Mean nearest-neighbour distance and surface energy, calculated with SevenNet-0 in SevenNet, for 8 films with (110) faces. Values are below.

```
crystal       crystal structure    film  mean nearest-neighbour distance (Å)  surface energy (J/m²)
Ni4W(110)                  I4/m   8.0 Å                                2.461                    2.3
ThS(110)              rock salt   4.0 Å                                2.755                    1.0
TaBO4(110)             I4_1/amd   8.8 Å                                1.579                    1.4
TiCo(110)             CsCl type  10.5 Å                                2.506                    1.4
ZnBe3O4(110)               Amm2   3.9 Å                                1.577                    1.0
NiPtSi2(110)             Pmc2_1   8.8 Å                                2.331                    0.8
BaTe(110)             rock salt   4.9 Å                                3.433                    0.3
LaSO(110)                  Cmce   5.4 Å                                2.167                    0.7
```

The surface energy of Ni4W(110) is the highest here, 2.3 J/m². That of BaTe(110) is the lowest, 0.3 J/m². No clear link between surface energy and mean nearest-neighbour distance in this table.